# Computed minimum direct gaps of crystals that contain germanium

Calculations with LDA, performed in GPAW 26.7.0, yield the minimum direct gaps of the 13 crystals that contain germanium listed below. The geometries on which these values rest were obtained by relaxation with r2SCAN. Unlike the other columns, the mean atomic mass is obtained from the formula and not from calculation.

<table>
<tr><th>crystal</th><th>structure</th><th>mean atomic mass (u)</th><th>minimum direct gap (eV)</th></tr>
<tr><td>TiGeO4</td><td>Cmmm</td><td>30.75</td><td>1.1</td></tr>
<tr><td>SiGeO4</td><td>Imm2</td><td>27.45</td><td>4.3</td></tr>
<tr><td>GeSnO4</td><td>P2/c</td><td>42.56</td><td>1.6</td></tr>
<tr><td>Li2GeO3</td><td>Cmc2_1</td><td>22.42</td><td>3.8</td></tr>
<tr><td>Cs4GePb3Br12</td><td>Im-3m</td><td>109.24</td><td>1.2</td></tr>
<tr><td>GeSnO4</td><td>P321</td><td>42.56</td><td>2.3</td></tr>
<tr><td>GeSnO4</td><td>P312</td><td>42.56</td><td>2.5</td></tr>
<tr><td>GeO2</td><td>Pbcn</td><td>34.88</td><td>1.8</td></tr>
<tr><td>ZnGeO3</td><td>R3c</td><td>37.20</td><td>1.7</td></tr>
<tr><td>Si5Ge3</td><td>Cmm2</td><td>44.79</td><td>0.4</td></tr>
<tr><td>HfGeO4</td><td>P4/nbm</td><td>52.52</td><td>3.9</td></tr>
<tr><td>TiGeO4</td><td>P2_1/c</td><td>30.75</td><td>1.4</td></tr>
<tr><td>Si3Ge</td><td>R3m</td><td>39.22</td><td>1.0</td></tr>
</table>

The largest minimum direct gap in the table belongs to SiGeO4, with 4.3 eV, and the smallest to Si5Ge3, with 0.4 eV. Within this table, the minimum direct gap and the mean atomic mass show no clear relation. The mean minimum direct gap is 2.4 eV over the 10 crystals that contain oxygen and 0.9 eV over the remaining ones.